Listed below are the volume per atom, elastic constant C12 and density of 6 crystals of two elements, as obtained from calculations at the AM05 level with Quantum ESPRESSO.

| crystal | volume per atom (Å³) | C12 (GPa) | density (g/cm³) |
|---|---|---|---|
| GaAs (zinc blende) | 22.770 | 47.7 | 5.27 |
| TiO2 (fluorite) | 9.077 | 83.4 | 4.87 |
| LiPt (CsCl type) | 12.250 | 100.1 | 13.69 |
| ZrO2 (fluorite) | 10.829 | 102.5 | 6.30 |
| HfO2 (fluorite) | 10.635 | 102.7 | 10.96 |
| Ir2Sb (antifluorite) | 17.882 | 168.7 | 15.67 |

Of all entries, Ir2Sb has the highest elastic constant C12 and GaAs the lowest elastic constant C12, at 168.7 GPa and 47.7 GPa respectively. A positive relation between elastic constant C12 and density is apparent. Crystals whose elastic constant C12 is higher generally have a higher density, though not in every case.

An exception is TiO2. Its elastic constant C12 (83.4 GPa) is higher than that of GaAs (47.7 GPa), yet its density, 4.87 g/cm³, is lower than the 5.27 g/cm³ of GaAs. Although ZrO2 and HfO2 are close in elastic constant C12, at 102.5 GPa and 102.7 GPa, their density differs markedly, being 6.30 g/cm³ and 10.96 g/cm³ respectively.